Calculated volume per atom and formation energy are given for 12 crystals of three elements. The calculations were done with r2SCAN in GPAW 26.7.0. Unlike the other columns, the mean atomic mass is taken from the formula. No calculation is needed for it.

```
crystal,mean atomic mass (u),volume per atom (Å³),formation energy (eV/atom)
CuAg3Au8 (C222),163.6,19.795,0.11
LuGa2Ni2 (I4/mmm),86.4,15.578,-0.54
Hf2SnO6 (P-3m1),63.5,10.807,-3.01
Na3BSe3 (C2/c),45.2,23.380,-0.96
TaNbP2 (Pmm2),84.0,15.939,-1.07
TaSiC2 (Pmm2),58.3,11.581,0.46
CrWO6 (P4/mmm),41.5,12.718,-1.70
TiVSi2 (Pmm2),38.7,13.919,-0.41
Pd5Pt3Mo4 (C2),125.1,15.002,-0.21
Zr2CN (Pmmn),52.1,12.545,-1.37
K2PtBr4 (P4/mmm),84.7,33.702,-1.41
Na2BrN (P-6m2),35.0,20.679,-0.87
```

Of all entries, the volume per atom of K2PtBr4 is largest (33.702 Å³). That of Hf2SnO6 is smallest (10.807 Å³). In this table, no clear relation is seen between volume per atom and mean atomic mass.